# Properties of crystals that contain aluminium: effective electron mass, volume per atom and minimum direct gap

The table below lists the effective electron mass, volume per atom and minimum direct gap of 11 crystals that contain aluminium, calculated with PBEsol in GPAW 26.7.0.

| crystal | electron mass (mₑ) | volume per atom (Å³) | minimum direct gap (eV) |
|---|---|---|---|
| Al4GeSb2Se (I-42m) | 0.117 | 26.4 | 0.7 |
| Al2SbAs (P-4m2) | 0.132 | 25.9 | 0.7 |
| Al2SbAs (Pmn2_1) | 0.343 | 25.9 | 0.8 |
| AlCdPS (R3m) | 0.168 | 22.2 | 1.8 |
| Al2AsPO8 (I-4) | 0.694 | 16.0 | 4.7 |
| Al4SeC2S (I-4) | 0.308 | 15.9 | 1.4 |
| AlSbO4 (P3_221) | 0.470 | 15.4 | 2.9 |
| YAlO3 (R32) | 0.480 | 11.3 | 4.3 |
| YScAl2O6 (P-3m1) | 0.420 | 11.0 | 4.2 |
| BaHfAl2O6 (R32) | 0.529 | 10.8 | 3.2 |
| YScAl2O6 (Fm-3m) | 0.635 | 9.7 | 1.7 |

The largest volume per atom belongs to Al4GeSb2Se (26.4 Å³), the smallest to YScAl2O6 (Fm-3m) (9.7 Å³). As a rule, though with some exceptions, the effective electron mass is smaller for crystals whose volume per atom is larger. The tendency does not hold for Al2AsPO8 and YScAl2O6 (P-3m1): Al2AsPO8 has the larger volume per atom of the two, 16.0 Å³ against 11.0 Å³, but its effective electron mass, 0.694 mₑ, is larger than that of YScAl2O6 (P-3m1), 0.420 mₑ. Although the volume per atom of Al2AsPO8 (16.0 Å³) is close to that of Al4SeC2S (15.9 Å³), the two crystals differ markedly in effective electron mass, with 0.694 mₑ and 0.308 mₑ.